Results for crystals with the antifluorite structure: minimum direct gaps

This table covers 6 crystals with the antifluorite structure. Their minimum direct gaps come from r2SCAN calculations run in VASP. The geometries used here were relaxed with PBEsol in an earlier step. The mean atomic mass comes from the chemical formula, not from the calculations.

```
crystal  minimum direct gap (eV)  mean atomic mass (u)
Na2S                       3.129                 26.01
Na2O                       2.597                 20.66
Ca2Pb                      0.974                 95.79
Mg2Si                      2.492                 25.56
Li2S                       5.154                 15.31
Mg2Pb                      0.641                 85.27
```

Li2S has the largest minimum direct gap, 5.154 eV, while Mg2Pb has the smallest, 0.641 eV. Where the minimum direct gap is larger, the mean atomic mass is usually lower. The tendency fails for Na2S and Na2O. Although Na2S has the larger minimum direct gap, 3.129 eV against 2.597 eV, its mean atomic mass of 26.01 u is higher than the 20.66 u of Na2O.